We report the density and mean nearest-neighbour distance of 11 crystals that contain copper, calculated at the rSCAN level with GPAW 26.7.0. The mean atomic mass is not a calculated result but follows directly from the formula.

```
crystal      structure  density (g/cm³)  mean nearest-neighbour distance (Å)  mean atomic mass (u)
CuBS2            I-42d              4.1                                 2.03                  34.6
Cu6SeS5             Cm              5.0                                 2.22                  51.7
SrCu2S2         I4/mmm              5.2                                 2.54                  55.8
TaCu3Se4         P-43m              6.3                                 2.45                  85.9
ScCuSn    half-Heusler              6.3                                 2.68                  75.7
CuO          rock salt              7.1                                 2.10                  39.8
Cu2Ge     antifluorite              7.4                                 2.44                  66.6
YInCu2         Heusler              7.7                                 2.86                  82.7
CuAgPdSn        Pmn2_1             10.1                                 2.76                  99.1
Cu2Rh        CdI2 type             10.2                                 2.55                  76.7
HfInCu2        Heusler             10.9                                 2.75                 105.1
```

Crystals with a higher mean atomic mass tend to have a higher density as well. The trend does not hold for TaCu3Se4 and Cu2Ge. Although TaCu3Se4 has the higher mean atomic mass (85.9 u versus 66.6 u), its density of 6.3 g/cm³ is lower than the 7.4 g/cm³ of Cu2Ge. Density is mean atomic mass over volume per atom, so the larger volume per atom of TaCu3Se4 (22.83 Å³ against 14.85 Å³ for Cu2Ge) makes it the less dense crystal despite its heavier atoms. We see the same departure for SrCu2S2 compared with CuO. The mean atomic mass is higher for SrCu2S2 (55.8 u against 39.8 u), yet the density is lower for SrCu2S2 (5.2 g/cm³ against 7.1 g/cm³). What makes SrCu2S2 less dense than CuO, even with heavier atoms, is the volume per atom, 17.83 Å³ compared with 9.26 Å³. With almost equal mean atomic masses of 75.7 u and 76.7 u, ScCuSn and Cu2Rh still differ clearly in density: 6.3 g/cm³ against 10.2 g/cm³.